Here we look at 14 crystals of two elements. The table shows their formation energy and volume per atom. We calculated these values with PBEsol, using Quantum ESPRESSO.

```
crystal    structure  formation energy (eV/atom)  volume per atom (Å³)
P2Se5           Fdd2                      0.1247                 28.16
Ca2Ge       P6_3/mmc                     -0.6064                 25.59
HgSn3       P6_3/mmc                      0.0091                 25.42
Hg4Sb           R-3m                      0.0709                 24.23
CaS2            Immm                     -1.3415                 22.52
TiSb       NiAs type                     -0.5121                 21.30
PtGe     zinc blende                     -0.1202                 21.27
Si5Ge           P3m1                      0.0098                 20.42
Si13Ge           R3m                      0.0040                 20.20
HfZn2    cubic Laves                     -0.2396                 15.72
V4Au5         I4/mmm                      0.0099                 15.31
MoP        rock salt                     -0.0622                 14.69
Ti2N        I4_1/amd                     -1.4761                 12.33
Mn3Ni5         Im-3m                      0.0257                 11.37
```

The volume per atom is largest for P2Se5. Its value is 28.16 Å³. The volume per atom is smallest for Mn3Ni5. Its value is 11.37 Å³. We looked for a connection between the formation energy and the volume per atom. In this table, none is clearly visible.